### Values of ionisation energy, band gap and electron affinity for films that contain lithium

For 18 films that contain lithium, the ionisation energy, band gap and electron affinity were computed with HSE06@PBE using GPAW, and the results are given in the table. For the relaxation of the structures, which was done first, r2SCAN was used.

\begin{tabular}{lrrrrr}
\hline
crystal & crystal structure & film & ionisation energy (eV) & band gap (eV) & electron affinity (eV) \\
\hline
NaLiSiH6(110) & F-43m & 7.5 Å & 5.288 & 2.73 & 2.563 \\
LiNbO3(11-20) & R3c & 10.3 Å & 8.164 & 5.12 & 3.045 \\
LiMgAs(110) & half-Heusler & 11.0 Å & 4.964 & 2.06 & 2.903 \\
LiBr(001) & rock salt & 8.3 Å & 7.387 & 5.93 & 1.457 \\
Li2S(11-20) & P6\_3/mmc & 3.9 Å & 5.389 & 3.88 & 1.505 \\
LiBC(11-20) & P6\_3/mmc & 6.9 Å & 4.756 & 1.73 & 3.030 \\
Li2Se(111) & antifluorite & 17.4 Å & 5.122 & 3.99 & 1.132 \\
Li3Al2GaO6(010) & C2/m & 8.5 Å & 7.340 & 5.12 & 2.219 \\
BaLi2GeS4(100) & I-42m & 16.7 Å & 6.824 & 3.23 & 3.592 \\
LiCl(110) & rock salt & 8.9 Å & 7.624 & 6.26 & 1.368 \\
Li2GePbS4(100) & I-42m & 16.2 Å & 6.782 & 2.73 & 4.048 \\
LiBO2(010) & P2\_1/c & 4.4 Å & 8.738 & 7.07 & 1.667 \\
LiHC2O2(010) & P-1 & 9.4 Å & 7.251 & 4.50 & 2.753 \\
Na5LiC6(010) & Imm2 & 6.1 Å & 5.583 & 4.59 & 0.988 \\
Li4PH(001) & I4\_1/a & 12.1 Å & 3.834 & 2.06 & 1.773 \\
LiGaSe2(110) & I-42d & 4.2 Å & 6.668 & 3.52 & 3.145 \\
LiInSe2(010) & Pna2\_1 & 4.2 Å & 6.804 & 3.20 & 3.606 \\
LiF(110) & rock salt & 7.2 Å & 8.909 & 8.01 & 0.903 \\
\hline
\end{tabular}

The highest ionisation energy belongs to LiF(110) (8.909 eV), the lowest to Li4PH(001) (3.834 eV). A larger band gap tends to go with a higher ionisation energy, although the relation is not strict.

Compared with Li2GePbS4(100), Li2Se(111) has a larger band gap (3.99 eV versus 2.73 eV) but a lower ionisation energy (5.122 eV versus 6.782 eV), contrary to the general pattern. A mean ionisation energy of 7.873 eV is found for the 4 crystals that contain oxygen, against 6.138 eV for all others in the table.